Calculated effective electron mass and band gap of crystals that contain gallium

We report here the effective electron mass and band gap of 8 crystals that contain gallium, each calculated with LDA in SIESTA. It should be kept in mind that calculations of this kind say nothing about whether all of these crystals can be made. Several exist only on paper.

```
crystal            electron mass (mₑ)  band gap (eV)
AlGaInAs3 (P3m1)                 0.03          0.308
Ga4TeSe3 (P6_3mc)                0.07          0.382
GaSe (R3m)                       0.09          0.709
Ga3InSe2S2 (P3m1)                0.12          0.869
LiGaSe2 (Pna2_1)                 0.24          2.209
ScAlGa2O6 (Cm)                   0.39          3.424
Nb3Ga3N8 (P-6)                   0.87          0.430
Ga2PbO4 (Ama2)                   1.09          3.260
```

There is a clear tendency for the effective electron mass to be larger in crystals whose band gap is larger. One departure from this trend involves Ga3InSe2S2 and Nb3Ga3N8: although the band gap of Ga3InSe2S2 is larger (0.869 eV versus 0.430 eV), its effective electron mass, 0.12 mₑ, is smaller than that of Nb3Ga3N8, 0.87 mₑ. Of all entries, ScAlGa2O6 has the largest band gap (3.424 eV) and AlGaInAs3 the smallest (0.308 eV).